Calculations with PW91 in FLEUR MaX-R8.1 have given us the minimum direct gaps of 13 crystals of space group P4/mmm, which are set out in the table below. The structures used here were relaxed beforehand with PBE. Unlike the other columns, the mean atomic mass was not calculated but taken from the formula of each crystal.

| crystal | minimum direct gap (eV) | mean atomic mass (u) |
|---|---|---|
| ScAlN2 | 0.757 | 24.99 |
| SrLi4Se2Br2 | 2.714 | 48.13 |
| Ba2SrZr3O9 | 3.482 | 52.00 |
| KNaTa2O6 | 2.384 | 52.00 |
| Sr2TiPbO6 | 0.772 | 52.63 |
| TaHO2 | 1.543 | 53.49 |
| Sr2ZrHfO6 | 3.726 | 54.09 |
| Ba2ZrHfO6 | 3.465 | 64.04 |
| CsRbCl2 | 4.923 | 72.32 |
| YBi2BrO4 | 1.752 | 81.35 |
| LuBi2BrO4 | 1.689 | 92.10 |
| Tl2PdCl4 | 1.493 | 93.85 |
| CsSnI2Cl | 0.496 | 108.17 |

No consistent trend links the mean atomic mass to the minimum direct gap across these crystals. For the rest of the table the mean minimum direct gap is 1.852 eV, whereas for the 3 crystals that contain zirconium it is 3.558 eV. The largest minimum direct gap in the table belongs to CsRbCl2 (4.923 eV), and the smallest to CsSnI2Cl (0.496 eV).